### Computed mean nearest-neighbour distance, density and formation energy for crystals of space group Imma

Here are 13 crystals of space group Imma, each with its mean nearest-neighbour distance, density and formation energy. The numbers come from calculations with PBEsol, run in the unnamed code.

<table>
<tr><th>crystal</th><th>mean nearest-neighbour distance (Å)</th><th>density (g/cm³)</th><th>formation energy (eV/atom)</th></tr>
<tr><td>CsWSbO6</td><td>2.0505</td><td>6.5</td><td>-1.98</td></tr>
<tr><td>LiWSbO6</td><td>1.9839</td><td>5.1</td><td>-1.85</td></tr>
<tr><td>LiWAsO6</td><td>1.9084</td><td>5.0</td><td>-1.78</td></tr>
<tr><td>LiMn2O4</td><td>1.8764</td><td>4.5</td><td>-1.72</td></tr>
<tr><td>LiWBiO6</td><td>2.0057</td><td>5.8</td><td>-1.58</td></tr>
<tr><td>ScGaN2</td><td>2.1459</td><td>5.7</td><td>-1.05</td></tr>
<tr><td>HfWS4</td><td>2.4373</td><td>7.1</td><td>-1.04</td></tr>
<tr><td>ZrSi2N4</td><td>1.8693</td><td>4.8</td><td>-0.95</td></tr>
<tr><td>KBiS2</td><td>2.8680</td><td>5.1</td><td>-0.71</td></tr>
<tr><td>LaAg2</td><td>2.9116</td><td>8.4</td><td>-0.28</td></tr>
<tr><td>TaCoCu</td><td>2.4968</td><td>13.2</td><td>-0.05</td></tr>
<tr><td>FeCo</td><td>2.4135</td><td>8.7</td><td>-0.01</td></tr>
<tr><td>ZrTaW</td><td>2.8181</td><td>13.6</td><td>0.29</td></tr>
</table>

Look down the table, and a pattern appears. A higher density generally goes with a larger mean nearest-neighbour distance. FeCo and KBiS2 break the pattern. The density of FeCo, 8.7 g/cm³, is higher than the 5.1 g/cm³ of KBiS2. Even so, its mean nearest-neighbour distance is smaller: 2.4135 Å against 2.8680 Å.

A similar case involves TaCoCu and LaAg2. Here TaCoCu has the higher density of the two, 13.2 g/cm³ compared with 8.4 g/cm³. But its mean nearest-neighbour distance, 2.4968 Å, is smaller than the 2.9116 Å found for LaAg2. The series LiWAsO6 1.9084 Å, LiWSbO6 1.9839 Å, LiWBiO6 2.0057 Å swaps one element for the next one down its group. Each swap raises the mean nearest-neighbour distance.